**Crystals that contain iron: density of states near the Fermi level, maximum atomic spin moment and degree of spin polarisation near the Fermi level**

We ran PBEsol calculations in FLEUR for 8 crystals that contain iron. The table shows the resulting density of states near the Fermi level, maximum atomic spin moment and degree of spin polarisation near the Fermi level. The structures used here come from an earlier relaxation with PBE, which is another method.

```
crystal            DOS within 0.2 eV of the Fermi level (states/eV per atom)  max. spin moment of an atom (μB)  degree of spin polarisation (%)
AlFe (CsCl type)                                                         1.1                             0.754                               75
ZnFe3C (Pm-3m)                                                           0.7                             1.429                               73
FePb (P2_13)                                                             1.1                             2.580                               56
Y4MgScFe2 (R-3m)                                                         1.7                             2.368                               47
MnFe2CoNi2 (P2/m)                                                        0.8                             3.103                               45
MnFeNi2 (P4/mmm)                                                         0.8                             3.293                               37
MnFe3Co2 (Cmmm)                                                          0.8                             2.619                               27
Fe5Pt2Ru (Cmmm)                                                          1.4                             2.704                                1
```

AlFe has the highest degree of spin polarisation near the Fermi level in the table, with 75 %. Fe5Pt2Ru has the lowest degree of spin polarisation near the Fermi level, with 1 %. As a rule, a larger maximum atomic spin moment comes with a lower degree of spin polarisation near the Fermi level. There may be exceptions. Not all crystals follow it. MnFe2CoNi2 has a larger maximum atomic spin moment than MnFe3Co2, 3.103 μB versus 2.619 μB. Its degree of spin polarisation near the Fermi level, however, is higher: 45 % versus 27 %. Compare MnFeNi2 with Fe5Pt2Ru as well. The maximum atomic spin moment is 3.293 μB for MnFeNi2 and 2.704 μB for Fe5Pt2Ru. So MnFeNi2 has the larger maximum atomic spin moment. But the degree of spin polarisation near the Fermi level of MnFeNi2 (37 %) is higher than that of Fe5Pt2Ru (1 %). This is a further exception.